Listed here are density, mean nearest-neighbour distance and shear modulus for 8 crystals of space group Pmmm. They were obtained from calculations with MACE 0.3.16 at the MACE-MPA-0 level. Mean atomic masses follow from the formula of each crystal and are not results of the calculations.

| crystal | density (g/cm³) | mean nearest-neighbour distance (Å) | shear modulus (GPa) | mean atomic mass (u) |
|---|---|---|---|---|
| Hf4P3C | 10.37 | 2.459 | 93 | 102 |
| MnFe2Pd3 | 9.35 | 2.687 | 67 | 81 |
| Fe3Co4Pd5 | 9.68 | 2.613 | 82 | 78 |
| ZrNbSiGe | 6.78 | 2.682 | 56 | 71 |
| HfGeSn2O8 | 7.13 | 2.025 | 92 | 51 |
| Sc2AlInN4 | 5.32 | 2.174 | 127 | 36 |
| NbMnB4 | 6.07 | 1.938 | 163 | 32 |
| Si3SnO8 | 4.96 | 1.814 | 154 | 28 |

A higher shear modulus mostly goes with a smaller mean nearest-neighbour distance in this set. A counterexample is Hf4P3C against HfGeSn2O8: its shear modulus is higher (93 GPa against 92 GPa), but its mean nearest-neighbour distance of 2.459 Å is larger than the 2.025 Å of HfGeSn2O8. At the upper end of the shear modulus range is NbMnB4 with 163 GPa. At the lower end is ZrNbSiGe with 56 GPa.